Below are the formation energy, longitudinal speed of sound and elastic constant C11 for 9 crystals that contain indium. All values are my own calculations, done with PBE in VASP 6.6.1.

| crystal | formation energy (eV/atom) | longitudinal speed of sound (km/s) | C11 (GPa) |
|---|---|---|---|
| Zr3InN4 (Pm-3m) | −1.1246 | 6.776 | 404 |
| YSc2InN4 (I4/mmm) | −1.2342 | 7.582 | 307 |
| AlIn3O6 (R3) | −1.8787 | 6.328 | 296 |
| AlIn2As3 (P3m1) | −0.2992 | 4.345 | 96 |
| CaLiInF6 (P-31c) | −3.0892 | 4.959 | 88 |
| InP (zinc blende) | −0.2342 | 4.701 | 87 |
| In4AsP3 (P-43m) | −0.2315 | 4.484 | 83 |
| YInAg (I4mm) | −0.2944 | 3.644 | 80 |
| Mg3ZnIn2 (P-62m) | −0.0389 | 3.483 | 57 |

I get the highest elastic constant C11 for Zr3InN4, at 404 GPa, and the lowest elastic constant C11 for Mg3ZnIn2, at 57 GPa. As a rule in this table, a higher longitudinal speed of sound goes together with a higher elastic constant C11. I note InP against AlIn2As3 as an exception: the longitudinal speed of sound is 4.701 km/s vs. 4.345 km/s, so the longitudinal speed of sound of InP is higher, while its elastic constant C11, 87 GPa, is lower than the 96 GPa I get for AlIn2As3.